Crystals that contain gallium and their calculated density, Young's modulus and formation energy

Table 1 gives calculated values of density, Young's modulus and formation energy for 16 crystals that contain gallium. The calculations used SevenNet-l3i5 and were run in SevenNet 0.13.0.

```
crystal        structure  density (g/cm³)  Young's modulus (GPa)  formation energy (eV/atom)
AlGaIn3N5             Cm              6.1                 166.87                     -0.3066
LuGa2InO6          P-3m1              7.2                 191.53                     -2.2471
Sc4Al3GaO12           R3              4.1                 234.30                     -3.0487
AlGaO3               R-3              5.1                 269.88                     -2.4137
LuGa2BiO6          P-3m1              7.9                 157.84                     -2.1071
ZnGaInTe4            I-4              5.4                  38.53                     -0.3955
Lu3GaInN5            R3m             10.3                 214.17                     -1.1029
Ti2GaN               R3m              5.7                 164.47                     -1.2220
GaIn3Sb2As2          R3m              5.3                  43.83                     -0.1610
ScAlGaInS6            R3              3.7                  77.32                     -0.9612
Ga2CuAgTe2SeS         P1              5.4                  45.68                     -0.3677
Al3Ga2Sb2P3          R3m              3.8                  81.01                     -0.3308
Ga4In2As5P            Cm              5.0                  75.83                     -0.3099
GaInSb2             P3m1              5.3                  37.99                     -0.1135
Sc2AlGaIn2N6          Cm              5.0                 137.84                     -0.8242
Sc2GaInS6             R3              3.7                  62.55                     -1.1683
```

Crystals with a higher Young's modulus tend to have a lower formation energy. A counterexample is found in AlGaIn3N5 and Sc2GaInS6. With 166.87 GPa against 62.55 GPa, AlGaIn3N5 has the higher Young's modulus. With -0.3066 eV/atom against -1.1683 eV/atom, its formation energy is still higher than that of Sc2GaInS6. At 269.88 GPa, the Young's modulus of AlGaO3 is the highest in the set. At 37.99 GPa, that of GaInSb2 is the lowest. A mean Young's modulus of 213.39 GPa is found for the 4 crystals that contain oxygen. The other crystals give a mean of 95.51 GPa.